### Table of maximum gap near the Fermi level and maximum atomic spin moment for point defects in crystals that contain fluorine

The following table holds the maximum gap near the Fermi level and maximum atomic spin moment of 10 point defects in crystals that contain fluorine. The values come from calculations in GPAW with PBEsol.

```
crystal  crystal structure                                                               defect  max. gap near the Fermi level (eV)  max. spin moment of an atom (μB)
NaF              rock salt                                         Na vacancy, cell of 31 atoms                               6.312                             0.068
PbF2                  Immm  Ga-doped, +1.6% biaxial strain in the (110) plane, cell of 24 atoms                               2.250                             0.343
AlTlF4              P4/mmm                                                              3.12% O                               3.332                             0.354
CaF2              fluorite                                            S-doped, cell of 48 atoms                               4.730                             0.413
CdPtF6                 R-3                                           Au-doped, cell of 32 atoms                               1.484                             0.479
BaCuF4              Cmc2_1                            F vacancy (site 3 of 4), cell of 23 atoms                               2.274                             0.593
MgF2                  Pa-3                                                             12.5% Cu                               4.290                             0.757
VF2               P4_2/mnm   O-doped, +0.5% biaxial strain in the (001) plane, cell of 24 atoms                               0.410                             2.580
MgFeF4                Cmmm                                         Mg vacancy, cell of 23 atoms                               0.809                             3.900
MnFe3F8               Cmmm                           Fe vacancy (site 1 of 2), cell of 23 atoms                               0.427                             4.471
```

The maximum atomic spin moment and the maximum gap near the Fermi level tend to move in opposite directions: where the maximum atomic spin moment is larger, the maximum gap near the Fermi level is mostly smaller. Compared with Ga-doped PbF2, MgF2 with 12.5% Cu has a larger maximum atomic spin moment (0.757 μB against 0.343 μB) but a maximum gap near the Fermi level that is larger (4.290 eV against 2.250 eV). This pair runs against the tendency. The maximum gap near the Fermi level is largest for the Na vacancy in NaF, at 6.312 eV, and smallest for O-doped VF2, at 0.410 eV.